Crystals of three elements, with calculated mean nearest-neighbour distance and longitudinal speed of sound

The table below lists mean nearest-neighbour distance and longitudinal speed of sound for 8 crystals of three elements, calculated with PBE in Quantum ESPRESSO 7.5.

| crystal | structure | mean nearest-neighbour distance (Å) | longitudinal speed of sound (km/s) |
|---|---|---|---|
| Mg3CdO4 | Pm-3m | 2.223 | 7.320 |
| TaRuC2 | P4/mmm | 2.198 | 6.277 |
| CaPdBr6 | R-3 | 2.577 | 2.715 |
| LiIn2Pd | Heusler | 2.873 | 3.633 |
| CsTlBr2 | P-3m1 | 3.489 | 2.069 |
| TaFeSb | half-Heusler | 2.578 | 5.104 |
| YIn2N3 | P-3m1 | 2.387 | 6.040 |
| ScHfN2 | P4/mmm | 2.257 | 7.236 |

Among these crystals the longitudinal speed of sound is highest for Mg3CdO4 (7.320 km/s) and lowest for CsTlBr2 (2.069 km/s). The data indicate that a smaller mean nearest-neighbour distance is usually found alongside a higher longitudinal speed of sound. One departure from this concerns Mg3CdO4 and TaRuC2. Although the longitudinal speed of sound of Mg3CdO4 is higher, at 7.320 km/s against 6.277 km/s, its mean nearest-neighbour distance is larger, at 2.223 Å against 2.198 Å.